Point defects in crystals that contain nitrogen: change in volume per atom and distance to the site's neighbours

Table below has 10 point defects in crystals that contain nitrogen. Columns: change in volume per atom and distance to the site's neighbours. All values calculated with AM05 in SIESTA.

| crystal | crystal structure | defect | change in volume (%) | mean distance to neighbours (Å) |
|---|---|---|---|---|
| AlN | wurtzite | P-doped, cell of 36 atoms | 4.16 | 2.21 |
| Si3N4 | Fd-3m | 16.7% Sb | 11.47 | 2.00 |
| HgGeN2 | P3m1 | 11.1% Li | -2.58 | 2.03 |
| GeN2 | Pa-3 | As-doped, cell of 24 atoms | 2.72 | 2.11 |
| ZrHfTiN3 | P3m1 | 16.7% S | 7.87 | 2.63 |
| Ti4V3MoN4 | Pmm2 | 12.5% S | 4.20 | 2.20 |
| Al3PN2 | P3m1 | 8.33% Cd | 0.10 | 2.16 |
| ZrMoN2 | P-6m2 | 25% Hf | -0.38 | 2.26 |
| Ba3AsN | Pm-3m | 12.5% Te | 0.72 | 3.92 |
| InN | zinc blende | 25% S | 15.41 | 2.57 |

Largest value of distance to the site's neighbours is for Ba3AsN with 12.5% Te (3.92 Å). Smallest is for Si3N4 with 16.7% Sb (2.00 Å). Checked distance to the site's neighbours against change in volume per atom. No clear relation in this set.